## Point defects in crystals that contain molybdenum, calculated maximum atomic spin moment and gap between filled and empty levels

Below are the maximum atomic spin moment and gap between filled and empty levels of 6 point defects in crystals that contain molybdenum. The values come from r2SCAN+rVV10 calculations done in VASP 6.6.1, not from measurement.

```
crystal     crystal structure                                            defect  max. spin moment of an atom (μB)  gap between filled and empty levels (eV)
WMo2Te4Se2              P-6m2                        As-doped, cell of 36 atoms                               0.2                                      0.00
Mo4Te5Se3                  Pm                                          12.5% Al                               0.5                                      0.02
W3MoS8                   Pmm2  Mo-on-S antisite (site 2 of 4), cell of 24 atoms                               1.9                                      0.22
WMoTe4                     Cm                        Cr-doped, cell of 36 atoms                               2.5                                      0.42
W2Mo2Se7S                P3m1                        Fe-doped, cell of 36 atoms                               2.9                                      0.00
MoTe2                P6_3/mmc                        Mn-doped, cell of 24 atoms                               3.1                                      0.00
```

- Sorting by the maximum atomic spin moment does not put the gap between filled and empty levels in any recognisable order here.
- Splitting the table helps here: 3 crystals contain selenium, with a mean maximum atomic spin moment of 1.2 μB, while the other crystals average 2.5 μB.
- At the top of the range in maximum atomic spin moment sits Mn-doped MoTe2 with 3.1 μB, and at the bottom As-doped WMo2Te4Se2 with 0.2 μB.